# Bulk modulus, lattice parameter a, elastic constant C13 and elastic constant C44 in crystals of space group P4mm that contain nickel

I ran SevenNet-0 calculations in SevenNet 0.13.0 on 10 crystals of space group P4mm that contain nickel to get their bulk modulus, lattice parameter a, elastic constant C13 and elastic constant C44. The table gives the results.

| crystal | bulk modulus (GPa) | a (Å) | C13 (GPa) | C44 (GPa) |
|---|---|---|---|---|
| Co3Ni3Mo2 | 248.7 | 3.62 | 216.06 | 98.7 |
| Co3Ni3Ru2 | 227.5 | 3.58 | 201.13 | 85.1 |
| Al3CoNiRu | 201.6 | 2.93 | 176.07 | 80.7 |
| ZnAl3FeNi3 | 174.0 | 2.88 | 156.07 | 78.9 |
| Co3Ni3Cu2 | 163.3 | 3.55 | 140.32 | 77.5 |
| Mn2Fe3Ni4Pd | 134.0 | 2.62 | 126.29 | 76.6 |
| Co2Ni3Pt3 | 177.8 | 3.81 | 173.38 | 75.6 |
| MnFeNiPd | 92.1 | 2.70 | 74.55 | 51.9 |
| Mn3Ni2Pt3 | 220.6 | 3.91 | 215.24 | 48.4 |
| NiPdSiGe | 149.4 | 3.33 | 121.55 | 17.3 |

On the whole, the elastic constant C13 is higher where the bulk modulus is higher. An exception I find is Co3Ni3Ru2, whose bulk modulus (227.5 GPa) is higher than that of Mn3Ni2Pt3 (220.6 GPa) while its elastic constant C13 (201.13 GPa) is lower than that of Mn3Ni2Pt3 (215.24 GPa). Some of these crystals exist only on paper, and calculations like these do not show which of them can be made.